The entries of the following table give the minimum direct gaps of 15 crystals that contain tin, as computed with HISS in the unnamed plane-wave code. The crystal structures used here had been relaxed beforehand with r2SCAN. Unlike the other columns, the mean atomic mass does not come from the calculations. It is fixed by the formula of each crystal.

\begin{tabular}{lrrr}
\hline
crystal & structure & mean atomic mass (u) & minimum direct gap (eV) \\
\hline
Cu2HgSnSe4 & I-42m & 95.28 & 0.66 \\
MgSnPb2Te4 & P2/m & 133.48 & 0.81 \\
CdCu2SnSe4 & I-42m & 84.26 & 1.01 \\
AuSnAs & C2 & 130.20 & 1.07 \\
CdAg2SnSe4 & I-42m & 95.34 & 1.07 \\
Si7Sn & Amm2 & 39.41 & 1.09 \\
MgCu2SnSe4 & I-42m & 73.25 & 1.37 \\
MgCdSn2P4 & I-4 & 62.25 & 2.06 \\
SnS2 & Fd-3m & 60.94 & 2.56 \\
SnO2 & Pbca & 50.24 & 4.20 \\
ZnSnO3 & R-3 & 46.42 & 4.47 \\
ZrSnO4 & P2\_1/c & 45.66 & 5.37 \\
HfSnO4 & P2\_1/c & 60.20 & 5.41 \\
Ba2TiSnO6 & P4mm & 53.72 & 5.55 \\
Ba2ZrSnO6 & Fm-3m & 58.06 & 6.92 \\
\hline
\end{tabular}

The minimum direct gap ranges from 0.66 eV for Cu2HgSnSe4 to 6.92 eV for Ba2ZrSnO6. On the whole, the mean atomic mass runs against the minimum direct gap, with crystals of larger minimum direct gap mostly showing a lower mean atomic mass.

Comparing HfSnO4 with Si7Sn shows a departure from the tendency: HfSnO4 has the larger minimum direct gap (5.41 eV versus 1.09 eV) but the higher mean atomic mass (60.20 u versus 39.41 u). Although the minimum direct gap of CdAg2SnSe4 (1.07 eV) is close to that of Si7Sn (1.09 eV), the mean atomic mass is 95.34 u for the one and 39.41 u for the other. For the 6 crystals that contain oxygen, the minimum direct gap averages 5.32 eV. The remaining entries average 1.30 eV.